Given below: band gap and electron affinity of 9 films that contain antimony. All values were calculated with HSE06, using VASP. Structures: relaxed with r2SCAN before these calculations.

| crystal | crystal structure | film | band gap (eV) | electron affinity (eV) |
|---|---|---|---|---|
| CdSb(010) | Pbca | 8.3 Å | 1.22 | 3.63 |
| In3SbP2(010) | Imm2 | 6.4 Å | 0.68 | 4.23 |
| InSb(110) | zinc blende | 13.9 Å | 1.10 | 3.79 |
| GaIn3Sb2As2(010) | Cm | 8.8 Å | 1.38 | 3.74 |
| GaInSb2(11-20) | R3m | 4.5 Å | 1.67 | 3.57 |
| Ga2InSbAs2(100) | Imm2 | 8.4 Å | 1.54 | 3.56 |
| Ga3In2SbAs4(11-20) | R3m | 8.4 Å | 1.62 | 3.62 |
| Al3BiSbAs(11-20) | P3m1 | 4.3 Å | 2.15 | 3.38 |
| In2SbAs(110) | I-42d | 8.9 Å | 1.36 | 3.72 |

Band gap: maximum 2.15 eV (Al3BiSbAs(11-20)), minimum 0.68 eV (In3SbP2(010)). In most cases, the crystal with the larger band gap has the smaller electron affinity. GaIn3Sb2As2(010) and CdSb(010) go against this. GaIn3Sb2As2(010) has the larger band gap (1.38 eV against 1.22 eV), yet its electron affinity is larger: 3.74 eV against 3.63 eV. Mean band gap: 1.61 eV for the 5 crystals that contain arsenic, 1.17 eV for the rest.